Calculated defect formation energy, maximum gap near the Fermi level and outward shift of the neighbours of point defects in crystals that contain scandium

Here we look at 20 point defects in crystals that contain scandium. Their defect formation energy, maximum gap near the Fermi level and outward shift of the neighbours were calculated with PBE, using the unnamed code, and are collected in the table.

| crystal | crystal structure | defect | defect formation energy (eV) | max. gap near the Fermi level (eV) | mean outward shift of neighbours (Å) |
|---|---|---|---|---|---|
| Sc3BiTe3Se2S | – | Se vacancy (next to 2 Bi and 4 Sc), sheet, cell of 19 atoms | 3.0 | 0.263 | −0.004 |
| ScInN2 | P4/mmm | N vacancy (next to 4 In and 2 Sc), cell of 31 atoms | 1.5 | 0.285 | 0.025 |
| YScGaN3 | P3m1 | N vacancy (next to 3 Sc and 3 Y), cell of 23 atoms | 3.9 | 0.390 | 0.055 |
| YSc4N5 | C2/m | Sc vacancy (site 2 of 2), cell of 49 atoms | 8.9 | 0.422 | 0.178 |
| ScIn2N3 | Cmc2_1 | In vacancy (site 1 of 2), cell of 23 atoms | 6.1 | 0.432 | 0.241 |
| LaSc3N4 | Cmmm | La vacancy, cell of 31 atoms | 6.2 | 0.552 | 0.087 |
| Sc7InN8 | C2/m | Sc vacancy (site 4 of 4), cell of 31 atoms | 9.2 | 0.877 | 0.139 |
| YScInN3 | P3m1 | Sc-on-In antisite, cell of 24 atoms | −4.2 | 0.991 | −0.050 |
| Sc4SeS5 | – | S vacancy (site 1 of 5), sheet, cell of 29 atoms | 3.1 | 1.064 | 0.115 |
| Sc3InN4 | C2/m | Sc vacancy (site 1 of 4), cell of 31 atoms | 8.7 | 1.345 | 0.164 |
| Sc2GaInN4 | P3m1 | Ga-on-In antisite, cell of 32 atoms | −1.0 | 1.419 | −0.155 |
| ScNbPb2O6 | Amm2 | O vacancy (next to 2 Sc), cell of 29 atoms | 4.7 | 1.657 | 0.149 |
| Sc2Al2InN5 | Cm | In-on-Al antisite (6-fold site), cell of 30 atoms | 3.2 | 1.821 | 0.153 |
| ScGaO3 | Cm | O vacancy (next to 1 Ga and 3 Sc), cell of 29 atoms | 5.5 | 1.850 | −0.035 |
| ScGaIn2O6 | R3 | Ga-on-In antisite (site 2 of 2), cell of 40 atoms | −0.3 | 2.197 | −0.117 |
| ScAlGa6O12 | P1 | O vacancy (site 3 of 12), cell of 39 atoms | 3.8 | 2.421 | −0.077 |
| Sc2O3 | C2/m | O vacancy (site 1 of 5), cell of 44 atoms | 0.3 | 2.584 | 0.008 |
| ScInO3 | R32 | In vacancy, cell of 39 atoms | 7.8 | 2.591 | 0.212 |
| YScTa2O8 | P2 | O vacancy (next to 1 Sc, 1 Ta and 1 Y), cell of 23 atoms | 6.7 | 2.927 | −0.018 |
| ScAl2InO6 | R3 | Al-on-Sc antisite, cell of 40 atoms | 1.7 | 3.305 | −0.119 |

The largest outward shift of the neighbours in the table is that of the In vacancy in ScIn2N3, at 0.241 Å. At the other end stands the Ga-on-In antisite in Sc2GaInN4, with −0.155 Å. If we order the crystals by defect formation energy, the outward shift of the neighbours mostly increases along the list as well. Check the O vacancy in YScTa2O8 and the In-on-Al antisite in Sc2Al2InN5 for yourself. The O vacancy in YScTa2O8 has the higher defect formation energy (6.7 eV, against 3.2 eV for the In-on-Al antisite in Sc2Al2InN5), yet its outward shift of the neighbours (−0.018 Å) is smaller than that of the In-on-Al antisite in Sc2Al2InN5 (0.153 Å). The trend also fails for the Sc vacancy in Sc7InN8 and the In vacancy in ScIn2N3: the Sc vacancy in Sc7InN8 has the higher defect formation energy of the two (9.2 eV against 6.1 eV), but its outward shift of the neighbours is smaller, 0.139 Å compared with 0.241 Å for the In vacancy in ScIn2N3. A mean outward shift of the neighbours of −0.066 Å is found for the 5 crystals that contain gallium, and one of 0.085 Å for the rest.

These are neutral defects. Their energies are for exchange of atoms with the pure elements.